The table covers 9 point defects in crystals that contain oxygen. Their gap between filled and empty levels and defect formation energy were obtained from calculations with PBEsol in VASP.

```
crystal	crystal structure	defect	gap between filled and empty levels (eV)	defect formation energy (eV)
SiGe3O8	P2	Si-on-Ge antisite (site 3 of 3), cell of 24 atoms	2.6	-3.0
HfTiO4	P-42_1m	Hf-on-Ti antisite, cell of 24 atoms	2.5	-1.4
AgAuO	Cmme	Ag-on-Au antisite, cell of 24 atoms	0.4	-0.2
SiGeO4	C222_1	Si interstitial, cell of 25 atoms	2.5	2.6
ScGaO3	R32	Ga-on-Sc antisite, cell of 40 atoms	3.6	4.1
Li5TaO5	C2/m	Li vacancy (site 1 of 3), cell of 32 atoms	0.0	4.7
Mg5ZnO6	Amm2	O vacancy (site 5 of 6), cell of 47 atoms	1.9	5.6
ScInO3	R32	In interstitial, cell of 41 atoms	0.0	6.2
Ba2LaTaO6	C2/m	Ta interstitial, cell of 31 atoms	0.0	7.2
```

Where the defect formation energy is higher, the gap between filled and empty levels is usually smaller. Compare the Ga-on-Sc antisite in ScGaO3 and the Hf-on-Ti antisite in HfTiO4: defect formation energy 4.1 eV and -1.4 eV, gap between filled and empty levels 3.6 eV and 2.5 eV. Despite the higher defect formation energy, the Ga-on-Sc antisite in ScGaO3 has the larger gap between filled and empty levels.